## Log entry: density of states near the Fermi level and net spin moment per atom of films with (10-10) faces

This entry collects density of states near the Fermi level and net spin moment per atom of 8 films with (10-10) faces. We calculated everything with r2SCAN, using VASP 6.6.1. Structures come from an earlier relaxation with PBEsol.

| crystal | crystal structure | film | DOS within 0.2 eV of the Fermi level (states/eV per atom) | net moment per atom (μB) |
|---|---|---|---|---|
| InNi3(10-10) | P6_3/mmc | 9.1 Å | 0.8 | 0.3 |
| CoSn(10-10) | P6/mmm | 10.5 Å | 0.6 | 0.5 |
| Fe5Si2Ge3(10-10) | – | 7 Å, Si at the surface | 0.5 | 1.0 |
| FeGe(10-10) | P6/mmm | 15.6 Å | 0.5 | 1.0 |
| MnPdGe(10-10) | P-62m | 10.2 Å | 0.3 | 1.3 |
| MnSb(10-10) | NiAs type | 13.8 Å | 0.4 | 1.7 |
| MnBi(10-10) | NiAs type | 3.7 Å | 0.4 | 1.8 |
| CrTe(10-10) | NiAs type | 14.0 Å | 0.3 | 2.0 |

Of all crystals in the table, CrTe(10-10) has the largest net spin moment per atom (2.0 μB) and InNi3(10-10) the smallest net spin moment per atom (0.3 μB). Net spin moment per atom and density of states near the Fermi level tend to move in opposite directions here: where the net spin moment per atom is larger, the density of states near the Fermi level is mostly lower. MnBi(10-10) and MnPdGe(10-10) don't fit this. The net spin moment per atom of MnBi(10-10) is larger (1.8 μB vs. 1.3 μB), but its density of states near the Fermi level of 0.4 states/eV per atom is higher than the 0.3 states/eV per atom of MnPdGe(10-10). The 3 crystals that contain manganese have a mean net spin moment per atom of 1.6 μB. For the others the mean is 1.0 μB.